Calculated elastic constant C12, longitudinal speed of sound and elastic constant C44 for a set of crystals of space group R3m

The table lists the elastic constant C12, longitudinal speed of sound and elastic constant C44 of 7 crystals of space group R3m, calculated at the PET-OMat-S level with UPET.

| crystal | C12 (GPa) | longitudinal speed of sound (km/s) | C44 (GPa) |
|---|---|---|---|
| Mg2Hg6Te6SeS | 24 | 2.82 | 10.6 |
| Cd8Te3Se4S | 31 | 3.31 | 11.7 |
| MgZn2Cd2S5 | 44 | 4.76 | 19.7 |
| Ga7Sb4P3 | 32 | 4.42 | 28.7 |
| TiTaW5Mo | 191 | 4.77 | 91.1 |
| Ge2SnN4 | 108 | 7.23 | 110.9 |
| ZrHf3CN3 | 136 | 6.07 | 163.3 |

The elastic constant C12 generally follows the elastic constant C44, being higher in crystals whose elastic constant C44 is higher. This tendency is not without exceptions. Although Ga7Sb4P3 has the higher elastic constant C44 (28.7 GPa against 19.7 GPa for MgZn2Cd2S5), its elastic constant C12 of 32 GPa is lower than that of MgZn2Cd2S5, 44 GPa. Averaged over the 3 crystals that contain sulfur, the elastic constant C12 is 33 GPa. The other crystals average 117 GPa. Among the crystals considered, TiTaW5Mo has the highest elastic constant C12 (191 GPa), while Mg2Hg6Te6SeS has the lowest (24 GPa).

Whether all of these crystals can actually be made is not determined by calculations of this type, and some exist only in theory.